For 10 crystals that contain aluminium, we calculated the band gap on the k-point mesh, net spin moment per atom, volume per atom and formation energy with PBE+U, using VASP. The results are collected in the table that follows. Zero stands for any gap under 0.1 eV.

```json
[
  {"crystal": "GdAl3BC2", "structure": "P6_3mc", "gap on the k-point mesh (eV)": 0.00, "net moment per atom (μB)": 1.004, "volume per atom (Å³)": 13.5, "formation energy (eV/atom)": -0.113},
  {"crystal": "GdMn4Al4In4", "structure": "I4/mmm", "gap on the k-point mesh (eV)": 0.00, "net moment per atom (μB)": 0.186, "volume per atom (Å³)": 17.8, "formation energy (eV/atom)": -0.124},
  {"crystal": "BaGdAl3Au", "structure": "Fddd", "gap on the k-point mesh (eV)": 0.00, "net moment per atom (μB)": 0.000, "volume per atom (Å³)": 25.4, "formation energy (eV/atom)": -0.406},
  {"crystal": "AlGaCo4O7", "structure": "P6_3/mmc", "gap on the k-point mesh (eV)": 1.06, "net moment per atom (μB)": 0.000, "volume per atom (Å³)": 11.4, "formation energy (eV/atom)": -1.807},
  {"crystal": "Al2Fe2Sb2O9", "structure": "Pbam", "gap on the k-point mesh (eV)": 2.03, "net moment per atom (μB)": 0.000, "volume per atom (Å³)": 13.2, "formation energy (eV/atom)": -2.294},
  {"crystal": "BaMn2Al2O6", "structure": "I-42m", "gap on the k-point mesh (eV)": 1.01, "net moment per atom (μB)": 0.000, "volume per atom (Å³)": 17.2, "formation energy (eV/atom)": -2.572},
  {"crystal": "Li4Cr3AlO8", "structure": "C2", "gap on the k-point mesh (eV)": 3.66, "net moment per atom (μB)": 0.187, "volume per atom (Å³)": 9.0, "formation energy (eV/atom)": -2.574},
  {"crystal": "Cr3AlB6O15", "structure": "R3", "gap on the k-point mesh (eV)": 3.54, "net moment per atom (μB)": 0.120, "volume per atom (Å³)": 10.9, "formation energy (eV/atom)": -2.755},
  {"crystal": "KMnAl10O17", "structure": "R3m", "gap on the k-point mesh (eV)": 0.00, "net moment per atom (μB)": 0.138, "volume per atom (Å³)": 11.2, "formation energy (eV/atom)": -3.221},
  {"crystal": "Gd3Al5SnO14", "structure": "P321", "gap on the k-point mesh (eV)": 3.74, "net moment per atom (μB)": 0.913, "volume per atom (Å³)": 12.3, "formation energy (eV/atom)": -3.406}
]
```

The net spin moment per atom does not appear to follow the volume per atom in any clear way for this set of crystals. On average, the net spin moment per atom is 0.526 μB for the 4 crystals that contain gadolinium and 0.074 μB for the remaining ones.